Density of states near the Fermi level and Fermi velocity across crystals of space group I4/mmm

The table lists the density of states near the Fermi level and Fermi velocity of 12 crystals of space group I4/mmm, calculated with WC in GPAW. The structures had been relaxed beforehand with PBEsol. The mean atomic mass is not a calculated result but follows from the formula.

```
crystal	mean atomic mass (u)	DOS within 0.2 eV of the Fermi level (states/eV per atom)	mean Fermi velocity (×10⁵ m/s)
In3Au	135	0.45	12.605
Fe2Si	47	0.78	2.812
Fe2CoPt	91	1.12	2.992
PtBi2	204	0.44	7.658
LiAg3	83	0.29	10.769
Na3In	46	0.55	5.728
InPb2	176	0.54	11.925
Zn2Au	109	0.25	11.957
Cu2Au	108	0.29	10.466
Fe2CoNi	57	1.28	2.504
In	115	0.44	15.161
InHg2	172	0.35	13.079
```

The highest Fermi velocity in the table belongs to In (15.161 ×10⁵ m/s), the lowest to Fe2CoNi (2.504 ×10⁵ m/s). Across the table, Fermi velocity and density of states near the Fermi level mostly move in opposite directions, a higher Fermi velocity usually meaning a lower density of states near the Fermi level. In3Au runs against this trend: its Fermi velocity is higher than that of Cu2Au (12.605 ×10⁵ m/s against 10.466 ×10⁵ m/s), yet its density of states near the Fermi level, at 0.45 states/eV per atom, is higher than the 0.29 states/eV per atom of Cu2Au. Averaged over the 3 entries that contain iron, the Fermi velocity is 2.769 ×10⁵ m/s. For the rest it is 11.039 ×10⁵ m/s.